All values in the table were calculated with PBE+D3(BJ) using the unnamed plane-wave code. They cover the lattice parameter a and maximum zone-centre phonon frequency without LO shift of 7 crystals of space group R3m that contain bromine.

```
crystal    a (Å)  max. phonon at Γ, no LO shift (cm⁻¹)
ZnCuAsBr  3.8559                                263.31
Hg2BrN    3.8997                                459.99
Zn2PBr    3.9833                                355.13
Zn2AsBr   4.1248                                263.09
Zn2SbBr   4.4023                                224.42
Cd2AsBr   4.4720                                207.56
Zn2BiBr   4.5408                                195.70
```

Maximum zone-centre phonon frequency without LO shift and lattice parameter a mostly move in opposite directions in this set. The trend does not hold for Hg2BrN compared with ZnCuAsBr. With a maximum zone-centre phonon frequency without LO shift of 459.99 cm⁻¹ against 263.31 cm⁻¹, Hg2BrN still has the larger lattice parameter a, 3.8997 Å against 3.8559 Å.